PBEsol calculations in FLEUR gave the band gaps listed here for 8 crystals that contain germanium. The column of mean atomic mass is taken from the formula alone.

```
crystal,structure,band gap (eV),mean atomic mass (u)
MgGeO2,P2_1/m,2.12,32.23
CaBe2Ge2,P4/nmm,0.00,40.67
CaAlGe,P-6m2,0.00,46.56
BaGeCO,P3m1,0.45,59.49
Ge4Se3S,Imma,0.00,69.94
SiGe2Sn,R3m,0.00,73.01
Ge4Te2SeS,Cm,0.18,82.09
GePb2Te3,P3m1,0.43,144.97
```

Sorting by mean atomic mass gives no clear order in band gap.